Table of maximum atomic spin moment and gap between filled and empty levels for point defects in crystals that contain oxygen

Below are calculated maximum atomic spin moment and gap between filled and empty levels for 19 point defects in crystals that contain oxygen. Method: r2SCAN, program: unnamed code.

```
crystal,crystal structure,defect,max. spin moment of an atom (μB),gap between filled and empty levels (eV)
LiO,P6_3/mmc,"Fe-doped, cell of 72 atoms",3.38,0.00
CaFeSeO,Pnma,"Fe interstitial, cell of 33 atoms",3.28,0.45
Ni2SiO4,spinel,"Nb-doped, cell of 28 atoms",1.65,0.00
MgCuO3,R-3,"Mg vacancy, cell of 39 atoms",0.85,0.00
ZrHf3O8,I-42m,"Hf vacancy (site 1 of 2), cell of 23 atoms",0.74,0.72
Y2Sc4O9,R3,5.56% N,0.67,1.60
Sc2O3,Ia-3,"Sc vacancy (site 1 of 2), cell of 39 atoms",0.67,0.34
ScV2AgO7,C2,"W-doped, cell of 33 atoms",0.66,0.29
HfSiO4,I4_1/amd,"Rh-doped, cell of 48 atoms",0.55,0.64
LiTaO3,R3c,"In-doped, cell of 40 atoms",0.51,0.42
Al3GaO6,R3,"Al vacancy (site 3 of 3), cell of 69 atoms",0.50,0.10
BaZrO3,cubic perovskite,4.17% P,0.47,0.65
Li2O,antifluorite,"As-doped, cell of 48 atoms",0.35,0.00
MgZnO2,Pmn2_1,"Ag-doped, cell of 32 atoms",0.32,0.15
Na4SeSO8,F222,"Na interstitial, cell of 29 atoms",0.29,1.35
ScAlCu2O4,P-3m1,"Sc vacancy, cell of 31 atoms",0.24,0.00
YGaO3,P6_3cm,"Cd-doped, cell of 30 atoms",0.19,0.36
CaWO4,I4_1/a,"Ta-doped, cell of 24 atoms",0.16,0.00
Mg2SiSnO6,R3,"Al-doped, cell of 70 atoms",0.05,0.00
```

Gap between filled and empty levels and maximum atomic spin moment don't follow each other in any obvious way here.